For 8 crystals with the fcc structure, the lattice parameter a and entropy at 298 K were calculated with PBEsol in VASP 6.6.1. The results follow.

```
crystal  a (Å)  entropy at 298 K (J/(K·mol of atoms))
Zr       4.466                                  43.21
La       5.111                                  59.22
Y        4.970                                  44.80
Ca       5.455                                  42.28
Tc       3.830                                  34.89
Ba       6.158                                  62.81
Pb       4.935                                  62.38
Pd       3.873                                  36.08
```

- A larger lattice parameter a generally goes with a higher entropy at 298 K.
- Compare Ca and Pb. The lattice parameter a is larger for Ca (5.455 Å) than for Pb (4.935 Å), while the entropy at 298 K is lower for Ca (42.28 J/(K·mol of atoms)) than for Pb (62.38 J/(K·mol of atoms)).
- With almost equal lattice parameters a, 4.970 Å for Y and 4.935 Å for Pb, the two crystals still differ markedly in entropy at 298 K: 44.80 J/(K·mol of atoms) against 62.38 J/(K·mol of atoms).